For 14 crystals of three elements, the band gaps were calculated with HSE03, using VASP. The table collects the results. The geometries are those obtained by relaxing each crystal with PBEsol. No calculation enters the mean atomic mass, which is fixed by the formula of each crystal.

| crystal | structure | mean atomic mass (u) | band gap (eV) |
|---|---|---|---|
| In5BiSb4 | R3m | 127.01 | 0.000 |
| TlMo3Te3 | P6_3/m | 125.00 | 0.000 |
| In2CS | P3m1 | 68.43 | 0.318 |
| MgHg3Te4 | P-43m | 142.06 | 0.568 |
| Ga2BAs3 | P3m1 | 62.50 | 0.589 |
| AlIn2Sb3 | Cc | 103.65 | 0.860 |
| Si5SnC6 | P3m1 | 27.60 | 1.344 |
| Sc3InN4 | R-3m | 38.21 | 1.490 |
| Ga3AlN4 | R-3m | 36.52 | 2.393 |
| Ti3SiO8 | P2/m | 24.97 | 2.753 |
| Ti2N2O | Cmc2_1 | 27.95 | 2.973 |
| MgTiO3 | R3m | 24.03 | 3.458 |
| SnSiO4 | P-42_1m | 35.13 | 3.677 |
| HfSnO4 | I4_1/amd | 60.20 | 3.866 |

As a rule, though not without exceptions, a higher mean atomic mass goes with a smaller band gap in this table. The tendency does not hold for HfSnO4 and Si5SnC6. The mean atomic mass of HfSnO4 is higher (60.20 u against 27.60 u), but its band gap is larger (3.866 eV against 1.344 eV). Averaged over the 5 crystals that contain oxygen, the band gap is 3.345 eV. For the remaining crystals it is 0.840 eV. For Si5SnC6 and Ti2N2O, the mean atomic masses almost match at 27.60 u and 27.95 u, yet the band gaps are clearly apart, 1.344 eV against 2.973 eV.